Density and basal-plane phonon-limited resistivity at 300 K of crystals that contain zirconium

Each of the 8 crystals that contain zirconium in the table was calculated with r2SCAN in the unnamed plane-wave code, and the columns give the density and basal-plane phonon-limited resistivity at 300 K that came out.

| crystal | structure | density (g/cm³) | basal-plane phonon-limited resistivity at 300 K (μΩ cm) |
|---|---|---|---|
| Zr2TiSi2 | P4/mbm | 5.379 | 49.7 |
| ZrVB2 | P4/mmm | 5.552 | 10.9 |
| Zr2Si | I4/mcm | 6.008 | 31.7 |
| ZrPtGe2 | P4/nmm | 10.305 | 32.2 |
| ZrHfN2 | R-3m | 10.443 | 17.9 |
| ZrHfN2 | P-6m2 | 10.443 | 37.6 |
| ZrTaN2 | P-6m2 | 11.092 | 39.8 |
| ZrAu | P4/nmm | 12.011 | 14.0 |

For this set of crystals there is no obvious connection between the density and the basal-plane phonon-limited resistivity at 300 K.